### Crystals of space group Cc: reflectance at 589 nm and density

This page collects calculated reflectance at 589 nm and density for 6 crystals of space group Cc. The calculations used PBEsol as implemented in GPAW.

```
crystal    reflectance at 589 nm (%)  density (g/cm³)
Cu2GeS3                        31.32             4.53
Cu2SiSe3                       34.61             5.32
Ga2S3                          23.71             3.63
GaInS3                         24.03             3.92
Al2TeSeS                       24.50             3.69
AlGaTeSeS                      27.80             4.19
```

Cu2SiSe3 has the highest density, at 5.32 g/cm³. Ga2S3 has the lowest, at 3.63 g/cm³. Sorting by reflectance at 589 nm roughly sorts by density too: a higher reflectance at 589 nm mostly goes with a higher density. The tendency does not hold for Al2TeSeS and GaInS3. With a reflectance at 589 nm of 24.50 % against 24.03 %, Al2TeSeS still has a density of 3.69 g/cm³, which is lower than the 3.92 g/cm³ of GaInS3. Averaged over the 3 crystals that contain gallium, the density is 3.91 g/cm³. For the rest it is 4.51 g/cm³.